## Results for crystals of space group P4/mmm that contain selenium: transverse speed of sound, Young's modulus, elastic constant C44 and volume per atom

For 16 crystals of space group P4/mmm that contain selenium, the transverse speed of sound, Young's modulus, elastic constant C44 and volume per atom were calculated with PBEsol using VASP, and the results are given below.

```
crystal       transverse speed of sound (km/s)  Young's modulus (GPa)  C44 (GPa)  volume per atom (Å³)
SrZrSeO2                                 3.447                    155       30.9                  18.6
Ge4Se3S                                  3.015                    121       32.6                  20.9
SrMgSe2                                  2.716                     80       24.0                  25.7
Cd3SnSe4                                 2.052                     76       23.9                  23.3
Sn4Te3Se                                 2.145                     74       16.3                  30.0
Pb4TeSe2S                                1.876                     73       15.9                  29.1
SnPb3Te3Se                               1.877                     70       14.8                  31.6
Sn2Pb2TeSe2S                             1.948                     70       12.2                  28.1
Pb4Te3Se                                 1.817                     69       14.9                  32.3
Cd4Te3Se                                 1.809                     63       18.1                  26.0
HgPbSe2                                  1.538                     58       13.7                  25.6
Hg4TeSe2S                                1.438                     55       16.5                  23.6
Li4PbSe2I2                               1.586                     29        8.4                  27.0
SrLi4Se2I2                               1.740                     28        7.4                  27.5
BaLi4Se2I2                               1.617                     25        4.8                  29.0
Na4SrSe2I2                               1.302                     15        5.2                  34.9
```

As a tendency, the Young's modulus grows with the transverse speed of sound across these crystals. Against this tendency, SrLi4Se2I2 combines a higher transverse speed of sound than HgPbSe2 (1.740 km/s against 1.538 km/s) with a Young's modulus that is lower (28 GPa against 58 GPa). Of all entries, SrZrSeO2 has the highest Young's modulus, 155 GPa, and Na4SrSe2I2 the lowest, 15 GPa. The mean Young's modulus is 24 GPa among the 4 crystals that contain iodine and 80 GPa among the others.